The formation energy and band gap on the k-point mesh of the 12 crystals of space group C2/c that contain oxygen in the following table are calculated values, obtained with PBE+U as implemented in VASP. A gap below 0.1 eV counts as zero.

```
crystal	formation energy (eV/atom)	gap on the k-point mesh (eV)
VZn4GaO7	-2.002	1.0
LiV2AgO6	-2.102	1.9
Ca3ScMnO6	-3.138	1.4
Ba3CoRuO6	-2.344	0.3
K3MnSn2O7	-1.872	1.7
Zr2Fe3CoO8	-2.460	2.3
LiV2CuO6	-2.147	0.7
Sr3MgCrO6	-2.878	1.4
KVCuO3	-1.937	1.8
K2Mn2CoO4	-1.669	1.2
LaVSO6	-2.441	1.9
Ba3MnNiO6	-2.350	0.5
```

The formation energy and the band gap on the k-point mesh show no clear relation to each other in this table. A mean formation energy of −1.826 eV/atom is found for the 3 crystals that contain potassium, against −2.429 eV/atom for all other entries.

The calculations do not establish that each of these crystals can be made, and some of them have so far existed only on paper.